Calculated volume per atom and Grüneisen parameter for crystals of two elements

This page collects the volume per atom and Grüneisen parameter of 9 crystals of two elements, as calculated with PBEsol in VASP. The mean atomic mass was worked out from the formula of each crystal, not from the calculations.

```
crystal             volume per atom (Å³)  Grüneisen parameter at 300 K  mean atomic mass (u)
Si3Ge (P-3m1)                      20.62                          0.45                  39.2
ZrS2 (Fd-3m)                       22.73                          0.79                  51.8
Ti2N (rutile)                      12.04                          1.33                  36.6
VO (Pm-3m)                          9.72                          1.48                  33.5
ScAg2 (I4/mmm)                     18.01                          1.89                  86.9
LuPd3 (Cu3Au type)                 16.07                          2.15                 123.6
Cu3Au (Cu3Au type)                 12.83                          2.24                  96.9
PdRh3 (Cu3Au type)                 13.75                          2.32                 103.8
Ag3Pb (Cu3Au type)                 19.21                          2.97                 132.7
```

In this set, Si3Ge has the smallest Grüneisen parameter, at 0.45, and Ag3Pb the largest Grüneisen parameter, at 2.97. On the whole, crystals with a larger Grüneisen parameter also have a higher mean atomic mass, though the trend is not strict. This does not hold for VO and Si3Ge. The Grüneisen parameter of VO is larger (1.48 against 0.45), but its mean atomic mass of 33.5 u is lower than the 39.2 u of Si3Ge.